**Computed effective electron mass and electronic permittivity of crystals that contain carbon**

The data cover 6 crystals that contain carbon. Their effective electron mass and electronic permittivity were computed in VASP at the PBE level. Before these calculations, all structures were relaxed with PBEsol. The column with the mean atomic mass comes from the formula alone.

```
crystal	electron mass (mₑ)	mean atomic mass (u)	electronic relative permittivity
GeSiC2 (P3m1)	0.364	31.18	7.412
SiSnC2 (P3m1)	0.413	42.70	8.111
SiC (P6_3mc)	0.356	20.05	7.084
Al2CS (P3m1)	0.382	24.51	7.113
Cs2PdC2 (P-3m1)	0.449	79.25	5.332
K2PdC2 (P-3m1)	0.377	41.73	5.512
```

Crystals with a higher mean atomic mass mostly have a larger effective electron mass as well. This is a tendency, and exceptions occur. Against the trend, the effective electron mass of GeSiC2 is smaller than that of Al2CS, at 0.364 mₑ against 0.382 mₑ. This holds although the mean atomic mass of GeSiC2 is higher, at 31.18 u against 24.51 u.